**Surface energy, work function and density of states near the Fermi level for a set of films with (111) faces**

All values in the table below are results of calculations with r2SCAN in the unnamed code. They give the surface energy, work function and density of states near the Fermi level of 8 films with (111) faces.

```
crystal     crystal structure    film  surface energy (J/m²)  work function (eV)  DOS within 0.2 eV of the Fermi level (states/eV per atom)
Cu3Au(111)         Cu3Au type  12.9 Å                  1.307                4.87                                                      0.255
LaPd3(111)         Cu3Au type   4.9 Å                  1.120                3.25                                                      0.313
NaPb3(111)         Cu3Au type   8.4 Å                  0.342                3.73                                                      0.325
CoSi2(111)           fluorite  15.5 Å                  1.687                5.25                                                      0.436
ThTl3(111)         Cu3Au type   8.2 Å                  0.763                3.78                                                      0.828
NbCd3(111)         Cu3Au type   7.3 Å                  1.467                4.13                                                      1.179
Ti3Au(111)         Cu3Au type  13.9 Å                  1.978                4.34                                                      1.459
TaCo3(111)         Cu3Au type   4.1 Å                  2.978                4.77                                                      1.613
```

Crystals with a higher density of states near the Fermi level tend to have a higher surface energy as well. The tendency does not hold for NaPb3(111) and Cu3Au(111). With a density of states near the Fermi level of 0.325 states/eV per atom, NaPb3(111) exceeds Cu3Au(111) (0.255 states/eV per atom), but the surface energy of NaPb3(111), 0.342 J/m², is lower than that of Cu3Au(111), 1.307 J/m². The density of states near the Fermi level ranges from 0.255 states/eV per atom for Cu3Au(111) to 1.613 states/eV per atom for TaCo3(111).